Tabulated are calculated band gaps (PBEsol, SIESTA 5.4.2) for 6 crystals that contain selenium. Unlike the other columns, the mean atomic mass is fixed by the formula alone.

| crystal | structure | mean atomic mass (u) | band gap (eV) |
|---|---|---|---|
| CdPb4Se5 | I-4m2 | 133.6 | 0.676 |
| Sn2Pb2TeSe2S | P4/mmm | 121.2 | 0.000 |
| In2Se | Pn-3m | 102.9 | 0.000 |
| GaInHgSe4 | Aem2 | 100.1 | 0.346 |
| ZnCoCu4Pb2Se8 | Amm2 | 89.0 | 0.000 |
| Na6AsPSe8 | P-4 | 54.7 | 0.658 |

No clear trend links the band gap to the mean atomic mass for these crystals.